Results for point defects in crystals that contain magnesium: maximum shift of a host atom and gap between filled and empty levels

The following table contains the calculated maximum shift of a host atom and gap between filled and empty levels for 13 point defects in crystals that contain magnesium. All values were obtained with PBEsol in VASP.

\begin{tabular}{lrrrr}
\hline
crystal & crystal structure & defect & max. shift of a host atom (Å) & gap between filled and empty levels (eV) \\
\hline
Mg3ZnO4 & Pm & Zn-on-Mg antisite (site 2 of 3), cell of 32 atoms & 0.033 & 2.322 \\
MgSiN2 & Pna2\_1 & N vacancy (site 2 of 2), cell of 31 atoms & 0.113 & 0.321 \\
Mg3Zn2CdSe6 & P3m1 & Mg-on-Zn antisite (site 2 of 2), cell of 36 atoms & 0.104 & 1.319 \\
MgSe & wurtzite & Se interstitial, cell of 37 atoms & 1.310 & 1.893 \\
Mg2GeSnO6 & R3 & Ge vacancy, cell of 39 atoms & 0.282 & 0.000 \\
Mg3Zn2O5 & R-3m & Mg vacancy (site 2 of 2), cell of 39 atoms & 0.159 & 0.000 \\
RbMg4ScAs4 & P2/m & Mg vacancy (7-fold site), cell of 29 atoms & 0.258 & 0.000 \\
Mg3FeF8 & Cmmm & F vacancy (site 1 of 3), cell of 23 atoms & 0.190 & 0.061 \\
Mg2NCl & R-3m & Mg interstitial, cell of 29 atoms & 1.646 & 0.512 \\
MgZn3O4 & P3m1 & Mg-on-Zn antisite (site 1 of 6), cell of 48 atoms & 0.017 & 1.108 \\
Mg2Zn3O5 & Cm & Zn-on-Mg antisite (site 1 of 2), cell of 30 atoms & 0.017 & 1.356 \\
MgS & wurtzite & Mg vacancy, cell of 35 atoms & 0.080 & 0.000 \\
CaMg5Te6 & Cm & Mg vacancy (site 3 of 5), cell of 23 atoms & 0.974 & 0.972 \\
\hline
\end{tabular}

For the 5 crystals that contain zinc, the maximum shift of a host atom averaged 0.066 Å. The other crystals averaged 0.607 Å. In this set of crystals, the gap between filled and empty levels varied without any apparent dependence on the maximum shift of a host atom.